Below are calculated formation energy, volume per atom and band gap for 8 crystals that contain calcium. The calculations used N12 and ran in VASP.

<table>
<tr><th>crystal</th><th>structure</th><th>formation energy (eV/atom)</th><th>volume per atom (Å³)</th><th>band gap (eV)</th></tr>
<tr><td>Ca3V2O8</td><td>C2/m</td><td>-2.746</td><td>12.9</td><td>3.3</td></tr>
<tr><td>Ca2InAgSe4</td><td>I-42m</td><td>-0.948</td><td>31.0</td><td>1.4</td></tr>
<tr><td>Ca2LiRuO6</td><td>I4/m</td><td>-1.787</td><td>10.9</td><td>0.0</td></tr>
<tr><td>Ca3Nb2O8</td><td>C2/m</td><td>-2.851</td><td>14.3</td><td>4.4</td></tr>
<tr><td>Ca3NbVO8</td><td>Cm</td><td>-2.789</td><td>13.7</td><td>3.4</td></tr>
<tr><td>CaS2</td><td>Immm</td><td>-1.155</td><td>22.6</td><td>0.3</td></tr>
<tr><td>CaMgInAgSe4</td><td>I-4</td><td>-0.819</td><td>28.7</td><td>1.4</td></tr>
<tr><td>CaPdTe</td><td>I4_1md</td><td>-0.913</td><td>24.3</td><td>0.0</td></tr>
</table>

In most cases, the crystal with the higher formation energy also has the larger volume per atom. The tendency does not hold for Ca2LiRuO6 and Ca3Nb2O8. With -1.787 eV/atom against -2.851 eV/atom, Ca2LiRuO6 has the higher formation energy, but with 10.9 Å³ against 14.3 Å³, its volume per atom is smaller. At the top for volume per atom stands Ca2InAgSe4, with 31.0 Å³. At the bottom stands Ca2LiRuO6, with 10.9 Å³. Group the crystals by whether they contain oxygen. The 4 that do have a mean volume per atom of 12.9 Å³. The others have 26.6 Å³.